For 8 films that contain carbon, the surface energy and mean nearest-neighbour distance were computed with PBEsol. The program used was GPAW 26.7.0. The table summarises the results.

```
crystal         crystal structure   film  surface energy (J/m²)  mean nearest-neighbour distance (Å)
Ge5C3(010)                     Cm  6.7 Å                  0.445                               1.8548
ZrWC2(11-20)                P-6m2  7.6 Å                  2.736                               2.1095
YC2(100)                   I4/mmm  7.2 Å                  1.424                               1.6847
Sc2SeC(11-20)                 R3m  5.6 Å                  0.821                               2.2030
SiPbC2(11-20)                 R3m  6.8 Å                  0.590                               1.8372
In2TeC(11-20)                 R3m  5.9 Å                  0.658                               2.3234
Si2PbC3(11-20)               P3m1  4.9 Å                  1.721                               1.8506
VAlC2(11-20)                  R3m  4.9 Å                  2.253                               1.8592
```

The surface energy ranges from 0.445 J/m² for Ge5C3(010) to 2.736 J/m² for ZrWC2(11-20). We find no clear connection between surface energy and mean nearest-neighbour distance among these crystals.